The table lists 11 point defects in crystals that contain phosphorus with their maximum shift of a host atom and outward shift of the neighbours. We calculate all values with PBEsol in VASP.

| crystal | crystal structure | defect | max. shift of a host atom (Å) | mean outward shift of neighbours (Å) |
|---|---|---|---|---|
| Ga8Sb2As3P3 | Pm | Ga vacancy (site 6 of 8), cell of 31 atoms | 0.648 | −0.325 |
| In3SbP2 | P3m1 | Sb vacancy, cell of 23 atoms | 0.487 | −0.247 |
| Al2PN | R3m | P vacancy, cell of 27 atoms | 0.361 | −0.228 |
| GaAlP2 | P-4m2 | P vacancy, cell of 31 atoms | 0.240 | −0.221 |
| Ga3As2P | P3m1 | P vacancy, cell of 23 atoms | 0.643 | −0.172 |
| Cs3P2Cl9 | P-3m1 | Cs vacancy (site 2 of 2), cell of 27 atoms | 0.155 | −0.041 |
| In5AsP4 | R3m | As-on-In antisite (site 2 of 5), cell of 30 atoms | 0.033 | −0.013 |
| Ga3AsP2 | P3m1 | P-on-Ga antisite (next to 3 As and 1 P), cell of 24 atoms | 0.080 | 0.009 |
| BaZn2P2 | I4/mmm | Zn vacancy, cell of 24 atoms | 0.157 | 0.050 |
| Al8As5P3 | Pm | Al-on-As antisite (site 3 of 5), cell of 32 atoms | 0.129 | 0.100 |
| AlGaAsP | Pmm2 | Al-on-P antisite, cell of 32 atoms | 0.212 | 0.120 |

- The table shows a trend. The maximum shift of a host atom is usually smaller in crystals whose outward shift of the neighbours is larger.
- An exception is the Al-on-P antisite in AlGaAsP against the As-on-In antisite in In5AsP4: the Al-on-P antisite in AlGaAsP has the larger outward shift of the neighbours of the two (0.120 Å against −0.013 Å), yet its maximum shift of a host atom of 0.212 Å is larger than that of the As-on-In antisite in In5AsP4 (0.033 Å).
- The Al-on-P antisite in AlGaAsP has the largest outward shift of the neighbours in the table, at 0.120 Å. The Ga vacancy in Ga8Sb2As3P3 has the smallest, at −0.325 Å.